Calculations with LDA in VASP 6.6.1 give the formation energy and mean nearest-neighbour distance of 8 crystals of space group I4/mcm, collected in the table below.

| crystal | formation energy (eV/atom) | mean nearest-neighbour distance (Å) |
|---|---|---|
| SrTiO3 | -3.603 | 2.07 |
| Fe2B | -0.429 | 2.08 |
| SrSnO3 | -2.637 | 2.14 |
| Al5Pt | -0.457 | 2.58 |
| SnSe2 | -0.240 | 2.62 |
| VSb2 | -0.127 | 2.78 |
| TlSe | -0.230 | 2.85 |
| In2Ag | -0.057 | 2.87 |

Looking at formation energy alone, In2Ag leads with -0.057 eV/atom, and SrTiO3 trails with -3.603 eV/atom. As a rule, formation energy and mean nearest-neighbour distance rise together in this table. Fe2B and SrSnO3 go against this tendency. Fe2B has the higher formation energy (-0.429 eV/atom against -2.637 eV/atom), yet its mean nearest-neighbour distance is smaller than that of SrSnO3: 2.08 Å compared with 2.14 Å.